The bulk modulus and volume per atom of 8 crystals that contain carbon were calculated with SevenNet-0 in SevenNet, and the results are collected in the following table. The mean atomic mass is included for reference. It is derived from the formula rather than from the calculations.

| crystal | structure | mean atomic mass (u) | bulk modulus (GPa) | volume per atom (Å³) |
|---|---|---|---|---|
| TiMo2CN2 | P-6m2 | 46.63 | 309.07 | 10.35 |
| ScHfC2 | R-3m | 61.87 | 216.07 | 12.84 |
| Nb4SiCN2 | C2/m | 54.97 | 167.20 | 13.31 |
| Hf3TiC3N | R3m | 79.17 | 254.85 | 11.77 |
| NdCN2F | Cmcm | 40.65 | 80.30 | 12.99 |
| TaC | rock salt | 96.48 | 318.80 | 11.27 |
| Hf2NbCN2 | P-3m1 | 81.65 | 303.55 | 11.78 |
| Zn2Co3Ni3C2 | R-3m | 50.77 | 199.96 | 10.63 |

- With 318.80 GPa, TaC has the highest bulk modulus of all entries, whereas the bulk modulus of NdCN2F, 80.30 GPa, is the lowest.
- Volume per atom and bulk modulus are negatively correlated in this set: crystals whose volume per atom is larger mostly have a lower bulk modulus.
- Hf2NbCN2 and Zn2Co3Ni3C2 run counter to this tendency. With 11.78 Å³, Hf2NbCN2 has a larger volume per atom than Zn2Co3Ni3C2 with 10.63 Å³, but a higher bulk modulus: 303.55 GPa compared with 199.96 GPa.